## Crystals of space group C2/m and their calculated minimum direct gap and volume per atom

Using VASP with PBEsol, we computed the minimum direct gap and volume per atom of 7 crystals of space group C2/m, and the table reports the results.

| crystal | minimum direct gap (eV) | volume per atom (Å³) |
|---|---|---|
| Ga5InN6 | 0.8 | 10.0 |
| YSc2In2N5 | 1.4 | 12.4 |
| ThTi2O6 | 3.2 | 12.7 |
| YIn3N4 | 0.6 | 13.0 |
| V2O5 | 1.7 | 12.5 |
| La4AlCuO8 | 0.2 | 13.4 |
| NbNO | 1.8 | 13.4 |

The largest minimum direct gap in the table belongs to ThTi2O6 (3.2 eV), and the smallest to La4AlCuO8 (0.2 eV). The volume per atom does not follow the minimum direct gap in any evident way here.